Crystals of two elements: mean nearest-neighbour distance, net spin moment per atom and density

This file covers 12 crystals of two elements. Their mean nearest-neighbour distance, net spin moment per atom and density are results of calculations with LDA in VASP 6.6.1, not measured values.

| crystal | mean nearest-neighbour distance (Å) | net moment per atom (μB) | density (g/cm³) |
|---|---|---|---|
| FePt3 (P4/mmm) | 2.704 | 0.000 | 19.0 |
| CrSb2 (Pnnm) | 2.631 | 0.666 | 7.8 |
| Cr3Te (Fm-3m) | 2.559 | 0.208 | 9.1 |
| CoPd (P-3m1) | 2.463 | 1.000 | 11.1 |
| Ni2Pt (I4/mmm) | 2.463 | 0.458 | 14.7 |
| EuSi6 (Cmcm) | 2.452 | 0.991 | 4.3 |
| GdN (rock salt) | 2.444 | 3.497 | 9.7 |
| Co3Rh (P2_1/m) | 2.397 | 1.171 | 10.6 |
| Fe2As (P4/nmm) | 2.313 | 0.000 | 8.8 |
| NiCl2 (rutile) | 2.264 | 0.000 | 4.3 |
| FeO (rock salt) | 2.088 | 1.859 | 6.5 |
| CoO (R-3m) | 2.046 | 0.000 | 7.4 |

The net spin moment per atom does not follow the density in any evident way within this set. LDA usually gives volumes slightly smaller than measured, and so densities slightly too high.